**Computed outward shift of the neighbours, maximum gap near the Fermi level and maximum shift of a host atom for point defects in crystals that contain nitrogen**

Here are the outward shift of the neighbours, maximum gap near the Fermi level and maximum shift of a host atom of 13 point defects in crystals that contain nitrogen, as obtained from PBE calculations with the unnamed plane-wave code.

```
crystal     crystal structure                                             defect  mean outward shift of neighbours (Å)  max. gap near the Fermi level (eV)  max. shift of a host atom (Å)
AlN                  wurtzite                       Al vacancy, cell of 35 atoms                                  0.20                                 3.1                          0.222
ScN                 rock salt                       Sc vacancy, cell of 31 atoms                                  0.13                                 0.4                          0.129
Si3Ge3N8                   Pm         Si vacancy (site 2 of 3), cell of 27 atoms                                  0.10                                 2.2                          0.233
ScInN2                   R-3m                Sc-on-In antisite, cell of 28 atoms                                 -0.06                                 1.8                          0.063
Y2Sc2InN5                C2/m                 Sc-on-Y antisite, cell of 30 atoms                                 -0.07                                 0.8                          0.079
Hf5GeN8                   I-4         Hf vacancy (site 1 of 2), cell of 27 atoms                                  0.43                                 1.5                          0.845
Ga3AlN4                  C2/m                Ga-on-Al antisite, cell of 32 atoms                                  0.04                                 0.9                          0.045
Sc5InN6                  P2/m  In-on-Sc antisite (site 2 of 3), cell of 24 atoms                                  0.06                                 0.8                          0.069
Sc3InN4                  Pmm2          N vacancy (site 3 of 4), cell of 31 atoms                                 -0.02                                 0.9                          0.214
SiGe4SnN8                 R3m  Si-on-Ge antisite (6-fold site), cell of 28 atoms                                 -0.07                                 1.3                          0.072
SiGe2Sn3N8                 Pm  Sn-on-Ge antisite (site 1 of 2), cell of 28 atoms                                  0.14                                 0.9                          0.169
SiGe5N8                    Pm  Si-on-Ge antisite (site 1 of 5), cell of 42 atoms                                 -0.09                                 2.3                          0.101
YSc3AlN5                  R3m          N vacancy (site 5 of 5), cell of 29 atoms                                  0.10                                 0.7                          0.107
```

There is a tendency for the maximum shift of a host atom to be larger where the outward shift of the neighbours is larger. An exception to this is the Ga-on-Al antisite in Ga3AlN4 compared with the Si-on-Ge antisite in SiGe5N8. Its outward shift of the neighbours is larger (0.04 Å against -0.09 Å), and still its maximum shift of a host atom (0.045 Å) is smaller than that of the Si-on-Ge antisite in SiGe5N8 (0.101 Å). The trend also fails for the N vacancy in YSc3AlN5 and the N vacancy in Sc3InN4. For the N vacancy in YSc3AlN5 the outward shift of the neighbours is 0.10 Å, against -0.02 Å for the N vacancy in Sc3InN4, so its outward shift of the neighbours is larger. Its maximum shift of a host atom, however, is smaller: 0.107 Å compared with 0.214 Å.